## Computed net spin moment per atom and density of states near the Fermi level for crystals that contain iridium

The 9 crystals that contain iridium in the table below were calculated with LDA in GPAW 26.7.0, and for each we give the net spin moment per atom and density of states near the Fermi level. Structural relaxation was carried out separately, with PBE, ahead of these calculations.

```
crystal              net moment per atom (μB)  DOS within 0.2 eV of the Fermi level (states/eV per atom)
Al4CoRhIr2 (P4/mmm)                       0.0                                                       0.32
IrMoTe2Se2 (P2/m)                         0.1                                                       0.56
TiAlCoIr (P4mm)                           0.0                                                       0.91
TaCo5IrMo (Amm2)                          0.0                                                       0.97
AlCo2Ir (P4/mmm)                          0.5                                                       1.15
Co3Ir (Pmm2)                              1.2                                                       1.24
FePt2Ir (Heusler)                         0.8                                                       1.26
Co2NiIr (P3m1)                            1.0                                                       1.38
Co3Ir (Cmmm)                              1.2                                                       1.46
```

On the whole, the net spin moment per atom rises with the density of states near the Fermi level. The trend does not hold for TaCo5IrMo and IrMoTe2Se2. Although the density of states near the Fermi level of TaCo5IrMo is higher (0.97 states/eV per atom versus 0.56 states/eV per atom), its net spin moment per atom (0.0 μB) is smaller than that of IrMoTe2Se2 (0.1 μB). The mean density of states near the Fermi level is 0.79 states/eV per atom among the 3 entries that contain aluminium and 1.15 states/eV per atom among those that do not.

Not all of these crystals are necessarily accessible in practice, since calculations of this kind cannot show whether they can be made, and some exist only on paper.